Computed shear modulus, formation energy and elastic constant C11 of selected crystals that contain nitrogen

For 16 crystals that contain nitrogen, the shear modulus, formation energy and elastic constant C11 given here were calculated with PBEsol, using VASP 6.6.1.

```
crystal    structure  shear modulus (GPa)  formation energy (eV/atom)  C11 (GPa)
In2PN           P3m1                   31                        0.06     124.27
SrCuN       P6_3/mmc                   50                       −0.17     172.12
GaIn2N3        I-4m2                   65                       −0.18     257.22
MgSnN2          R-3m                  124                       −0.44     387.89
Mg4TiN4        P-43m                   79                       −0.68     250.99
Li5TiAs2N     P4/mmm                   52                       −0.75     114.41
ZrWN            P3m1                  125                       −0.78     428.95
YScIn2N4       I-4m2                  102                       −0.88     284.85
TiWN            P3m1                  144                       −0.92     489.92
NbVN2           P3m1                   41                       −0.95     269.77
Sc2GaInN4       R-3m                  100                       −1.01     388.80
Al5InN6       P4/mmm                  176                       −1.02     529.69
TaNb2CN2        P3m1                  209                       −1.03     588.98
MgTiAl2N4      P-6m2                   84                       −1.20     317.41
Ti3AlN2     P6_3/mmc                  134                       −1.52     362.36
Zr2HfN3       I4/mmm                  165                       −1.98     486.13
```

With 0.06 eV/atom, In2PN shows the highest formation energy of the set, while Zr2HfN3, with −1.98 eV/atom, shows the lowest. The formation energy and the shear modulus tend to move in opposite directions: where the formation energy is higher, the shear modulus is mostly lower. An exception is MgSnN2 compared with NbVN2: its formation energy is higher, −0.44 eV/atom against −0.95 eV/atom, yet its shear modulus, 124 GPa, is higher than the 41 GPa of NbVN2. Another case of this kind concerns TiWN and MgTiAl2N4. The formation energy of TiWN is higher, at −0.92 eV/atom as opposed to −1.20 eV/atom, while its shear modulus is higher, with 144 GPa for TiWN and 84 GPa for MgTiAl2N4. With almost equal formation energy, namely −1.01 eV/atom for Sc2GaInN4 and −1.03 eV/atom for TaNb2CN2, the two crystals nevertheless show a clear difference in shear modulus: 100 GPa and 209 GPa. For the subset of 3 crystals that contain aluminium, the average formation energy amounts to −1.25 eV/atom, whereas the other crystals give an average of −0.75 eV/atom.